The table lists the distance to the site's neighbours, substitution energy, density of states near the Fermi level and change in volume per atom of 8 point defects in crystals that contain magnesium, calculated with r2SCAN in the unnamed code.

| crystal | crystal structure | defect | mean distance to neighbours (Å) | substitution energy (eV) | DOS within 0.4 eV of the Fermi level (states/eV per atom) | change in volume (%) |
|---|---|---|---|---|---|---|
| MgB2 | P6/mmm | C-doped, cell of 72 atoms | 1.69 | 0.1 | 0.21 | −0.5 |
| MgCu2O3 | Pmmn | N-doped, cell of 48 atoms | 1.98 | 3.8 | 0.32 | −0.1 |
| Ba2MgGa7 | P-4m2 | Ag-doped, cell of 40 atoms | 2.66 | 0.3 | 0.29 | −0.5 |
| Mg4P2Se | P4/mmm | Te-doped, cell of 28 atoms | 2.78 | 1.5 | 0.37 | 2.4 |
| Mg4Ag3Au | Im-3m | Sn-doped, cell of 32 atoms | 2.92 | 0.6 | 0.28 | 1.1 |
| Mg2Sc6O | Fm-3m | Ni-doped, cell of 36 atoms | 3.09 | 0.1 | 1.01 | −2.1 |
| Mg6GaSb | Pmm2 | Sn-doped, cell of 32 atoms | 3.13 | 0.1 | 0.41 | −0.2 |
| Mg6AlSn | P-6m2 | In-doped, cell of 24 atoms | 3.14 | 0.0 | 0.38 | 0.6 |

As a tendency, the distance to the site's neighbours is larger in those crystals whose density of states near the Fermi level is higher. Compare N-doped MgCu2O3 and Sn-doped Mg4Ag3Au: the first has the higher density of states near the Fermi level, 0.32 states/eV per atom against 0.28 states/eV per atom, but its distance to the site's neighbours is smaller, 1.98 Å against 2.92 Å. The distance to the site's neighbours ranges from 1.69 Å for C-doped MgB2 to 3.14 Å for In-doped Mg6AlSn. The defect energies apply to neutral defects, with atoms exchanged with the pure elements.